Computed mean nearest-neighbour distance and density for crystals of space group I4/mmm that contain oxygen

For 10 crystals of space group I4/mmm that contain oxygen, the mean nearest-neighbour distance and density were calculated with PET-OMat-S, using UPET 0.3.1, and are collected in the table. No calculation is involved in the mean atomic mass, which is fixed by the formula.

| crystal | mean nearest-neighbour distance (Å) | mean atomic mass (u) | density (g/cm³) |
|---|---|---|---|
| SrLi2Nb2O7 | 2.06 | 33 | 4.481 |
| Sr2TiO4 | 2.13 | 41 | 4.883 |
| Sr2ZrO4 | 2.18 | 47 | 4.966 |
| Sr2VO4 | 2.11 | 41 | 4.968 |
| Sr3Zr2O7 | 2.21 | 46 | 5.055 |
| Sr2RuO4 | 2.13 | 49 | 5.769 |
| Zr2NbO6 | 2.20 | 41 | 6.217 |
| Ba2NbFeO6 | 2.21 | 52 | 6.219 |
| Sr2HfO4 | 2.17 | 60 | 6.393 |
| Ba2IrO4 | 2.24 | 76 | 7.913 |

In general, the mean nearest-neighbour distance is larger where the density is higher. Not all crystals follow this pattern. For Sr2HfO4, the density is 6.393 g/cm³ and thus higher than the 5.055 g/cm³ of Sr3Zr2O7, while the mean nearest-neighbour distance of Sr2HfO4 (2.17 Å) is smaller than that of Sr3Zr2O7 (2.21 Å). A second departure is seen between Sr2RuO4 and Sr2ZrO4. The density is higher for Sr2RuO4 (5.769 g/cm³) than for Sr2ZrO4 (4.966 g/cm³), whereas the mean nearest-neighbour distance is smaller for Sr2RuO4 (2.13 Å) than for Sr2ZrO4 (2.18 Å). Ba2IrO4 shows the largest mean nearest-neighbour distance of the table and SrLi2Nb2O7 the smallest.